The density and lattice parameter a shown here for 13 crystals of space group Pa-3 were obtained by calculation, with LDA as the method and SIESTA as the program.

| crystal | density (g/cm³) | a (Å) |
|---|---|---|
| MgF2 | 3.5 | 4.89 |
| ZrS2 | 4.3 | 6.23 |
| ZnSe2 | 6.1 | 6.25 |
| ZrTe2 | 6.6 | 7.03 |
| RuO2 | 8.0 | 4.79 |
| PdSb2 | 8.7 | 6.45 |
| RuTe2 | 9.0 | 6.40 |
| TaTe2 | 9.4 | 6.76 |
| AuSb2 | 9.8 | 6.68 |
| PbO2 | 10.2 | 5.38 |
| ReTe2 | 10.8 | 6.47 |
| PtSb2 | 10.8 | 6.45 |
| WO2 | 12.0 | 4.93 |

In this set, the lattice parameter a does not follow the density in any recognisable way.